**Crystals that contain oxygen and their minimum direct gaps**

Here you find calculated minimum direct gaps for 9 crystals that contain oxygen. The method is SCAN+rVV10, and the program is VASP. The crystal structures were relaxed beforehand with another method, r2SCAN. No calculation is needed for the mean atomic mass. The formula gives it.

| crystal | structure | minimum direct gap (eV) | mean atomic mass (u) |
|---|---|---|---|
| VCu3O4 | I-42m | 0.483 | 38 |
| ZnCdO2 | Pmn2_1 | 0.407 | 52 |
| ZrO2 | Pca2_1 | 4.496 | 41 |
| ZrO2 | P2_1/c | 4.159 | 41 |
| ZrO2 | fluorite | 4.237 | 41 |
| CuCNO | P6_3mc | 1.644 | 26 |
| TaBi2SbO8 | P2/c | 3.029 | 71 |
| La2O3 | R-3c | 4.431 | 65 |
| ZrO2 | Pbca | 4.332 | 41 |

We find no clear link between mean atomic mass and minimum direct gap in this data. Group the crystals by whether they contain zirconium. The 4 that do have a mean minimum direct gap of 4.306 eV. Those that do not have a mean of 1.999 eV.